**Calculated lattice parameter a and minimum direct gap of crystals of space group Imm2**

This table summarises the lattice parameter a and minimum direct gap of 9 crystals of space group Imm2. Each value comes from an SCAN+rVV10 calculation run in VASP 6.6.1.

| crystal | a (Å) | minimum direct gap (eV) |
|---|---|---|
| MgCd2SeS2 | 4.155 | 2.0 |
| ZnCd2SeS2 | 4.070 | 1.5 |
| Cd2HgSeS2 | 4.206 | 0.5 |
| Al2GaAs3 | 4.005 | 1.8 |
| Al2GaP3 | 3.857 | 2.2 |
| ZnCd2Te3 | 4.480 | 1.1 |
| Cd2HgTe3 | 4.598 | 0.3 |
| Al2GaSb3 | 4.349 | 1.1 |
| Al2GaN3 | 3.115 | 3.8 |

At 4.598 Å, the lattice parameter a of Cd2HgTe3 is the largest in the set. At the other end, Al2GaN3 has a lattice parameter a of 3.115 Å. Crystals with a larger lattice parameter a generally have a smaller minimum direct gap, although the trend is not without exceptions. The tendency does not hold for ZnCd2Te3 and Cd2HgSeS2. The lattice parameter a is 4.480 Å for ZnCd2Te3 and 4.206 Å for Cd2HgSeS2, while the minimum direct gap is 1.1 eV and 0.5 eV respectively, so the minimum direct gap of ZnCd2Te3 is larger. MgCd2SeS2 and Cd2HgSeS2 have almost the same lattice parameter a (4.155 Å and 4.206 Å) but clearly different values of minimum direct gap (2.0 eV and 0.5 eV).